Calculated Poisson's ratio, volume per atom and elastic constant C12 for crystals of the Cu3Au type

The workflow computed Poisson's ratio, volume per atom and elastic constant C12 for 11 crystals of the Cu3Au type. It used WC as the method and SIESTA 5.4.2 as the program. The results are collected in the following table.

```json
[
  {"crystal": "Ag3Sn", "Poisson's ratio": 0.38, "volume per atom (Å³)": 18.48, "C12 (GPa)": 90.6},
  {"crystal": "AgAu3", "Poisson's ratio": 0.40, "volume per atom (Å³)": 16.98, "C12 (GPa)": 167.3},
  {"crystal": "ZnAg3", "Poisson's ratio": 0.36, "volume per atom (Å³)": 16.09, "C12 (GPa)": 108.0},
  {"crystal": "NiAu3", "Poisson's ratio": 0.42, "volume per atom (Å³)": 15.54, "C12 (GPa)": 186.9},
  {"crystal": "Pt3Ru", "Poisson's ratio": 0.33, "volume per atom (Å³)": 14.68, "C12 (GPa)": 251.2},
  {"crystal": "Li3Cu", "Poisson's ratio": 0.31, "volume per atom (Å³)": 14.65, "C12 (GPa)": 26.8},
  {"crystal": "Pd3Ru", "Poisson's ratio": 0.32, "volume per atom (Å³)": 14.30, "C12 (GPa)": 198.6},
  {"crystal": "TiZn3", "Poisson's ratio": 0.30, "volume per atom (Å³)": 14.16, "C12 (GPa)": 105.7},
  {"crystal": "VZn3", "Poisson's ratio": 0.26, "volume per atom (Å³)": 13.19, "C12 (GPa)": 107.2},
  {"crystal": "MnZn3", "Poisson's ratio": 0.27, "volume per atom (Å³)": 13.07, "C12 (GPa)": 105.0},
  {"crystal": "Ni3Ru", "Poisson's ratio": 0.32, "volume per atom (Å³)": 11.20, "C12 (GPa)": 214.4}
]
```

The largest volume per atom in the table is that of Ag3Sn, 18.48 Å³. The smallest is that of Ni3Ru, 11.20 Å³. As a rule, the volume per atom is larger in crystals whose Poisson's ratio is higher. Ni3Ru and TiZn3 are an example of an exception. Although the Poisson's ratio of Ni3Ru is higher, at 0.32 against 0.30, its volume per atom is smaller, at 11.20 Å³ against 14.16 Å³.